# Computed gap between filled and empty levels and maximum atomic spin moment for point defects in crystals that contain silver

We calculated the gap between filled and empty levels and maximum atomic spin moment of 9 point defects in crystals that contain silver with HSE06, using VASP 6.6.1, and collected the results in the table below. Before the calculations, each structure was relaxed with r2SCAN.

\begin{tabular}{lrrrr}
\hline
crystal & crystal structure & defect & gap between filled and empty levels (eV) & max. spin moment of an atom (μB) \\
\hline
AlAgS2 & I-42d & Hg-doped, cell of 32 atoms & 0.000 & 0.1 \\
AgHF2 & R-3m & H vacancy, cell of 31 atoms & 0.000 & 0.1 \\
GaAgTe2 & I-42d & Pb-doped, cell of 32 atoms & 0.056 & 0.1 \\
KAgO2 & Cmcm & 25\% Sr & 0.157 & 0.2 \\
Cu2AgPS4 & I-42m & Mn-doped, cell of 32 atoms & 0.553 & 3.9 \\
AlAgO2 & R-3m & P-doped, cell of 52 atoms & 0.822 & 0.3 \\
CdCuAgSiTe4 & I-4 & V-doped, cell of 40 atoms & 1.012 & 1.8 \\
Mg2InAgS4 & I-42m & 5\% Bi & 1.183 & 0.3 \\
BeAg2SnS4 & I-4 & V-doped, cell of 32 atoms & 1.318 & 1.1 \\
\hline
\end{tabular}

On the whole, the gap between filled and empty levels and the maximum atomic spin moment rise together, though not in every case. Mg2InAgS4 with 5% Bi and Mn-doped Cu2AgPS4 run the other way. The gap between filled and empty levels of Mg2InAgS4 with 5% Bi, at 1.183 eV, is larger than the 0.553 eV of Mn-doped Cu2AgPS4, yet the maximum atomic spin moment of Mg2InAgS4 with 5% Bi is smaller, at 0.3 μB against 3.9 μB.